Computed net spin moment per atom and band gap for sheets that contain manganese

This brief covers 6 sheets that contain manganese. Their net spin moment per atom and band gap, as listed in the table, were calculated with PBE in GPAW 26.7.0. The geometries were not optimised in these runs but taken from relaxations performed with rev-vdW-DF2.

| crystal | form | net moment per atom (μB) | band gap (eV) |
|---|---|---|---|
| Mn2As3P2Cl3 | single layer | 0.80 | 0.00 |
| MnPS3 | 2 layers | 1.00 | 0.00 |
| MnSiS3 | single layer | 0.48 | 0.00 |
| MnPtS4 | 2 layers | 0.50 | 0.22 |
| MnGeP2Se6 | 2 layers | 0.50 | 0.58 |
| MnSnCl6 | single layer | 0.62 | 1.16 |

Within this set, the band gap shows no consistent dependence on the net spin moment per atom. The largest net spin moment per atom in the table belongs to MnPS3 (1.00 μB). The smallest belongs to MnSiS3 (0.48 μB). A mean net spin moment per atom of 0.77 μB is found for the 3 entries that contain phosphorus, as against 0.53 μB for the others.